Below you'll find 14 crystals that contain magnesium with their band gaps. These are calculated values. The method was rSCAN, run in Quantum ESPRESSO. I took structures that had already been relaxed with r2SCAN. The mean atomic mass was not calculated. It is read off from the formula of each crystal.

| crystal | structure | band gap (eV) | mean atomic mass (u) |
|---|---|---|---|
| MgCu2 | P6/mmm | 0.00 | 50.47 |
| Sr2MgWO6 | P4/mbm | 0.00 | 47.94 |
| Mg2ZnCdO4 | P3m1 | 1.21 | 36.30 |
| MgZrN2 | P3m1 | 2.63 | 35.89 |
| MgZn3O4 | Amm2 | 1.81 | 35.56 |
| MgZn3O4 | P3m1 | 1.71 | 35.56 |
| MgZnO2 | Pna2_1 | 2.70 | 30.42 |
| MgZnO2 | R-3m | 3.35 | 30.42 |
| MgS | wurtzite | 4.04 | 28.18 |
| Mg5CdO6 | Cm | 2.62 | 27.49 |
| MgTiO3 | P4mm | 3.53 | 24.03 |
| MgSi2B2 | Pnnm | 0.00 | 20.42 |
| MgO | rock salt | 5.62 | 20.15 |
| MgCN2 | P6_3/mmc | 4.14 | 16.08 |

Mean atomic mass and band gap mostly move in opposite directions. Where the mean atomic mass is higher, the band gap is usually smaller. Against this, MgZrN2 has a higher mean atomic mass than MgSi2B2 (35.89 u against 20.42 u). Its band gap, 2.63 eV, is larger than that of MgSi2B2, 0.00 eV. Similar mean atomic mass doesn't mean similar band gap here. MgSi2B2 and MgO have 20.42 u and 20.15 u for the first, and 0.00 eV and 5.62 eV for the second.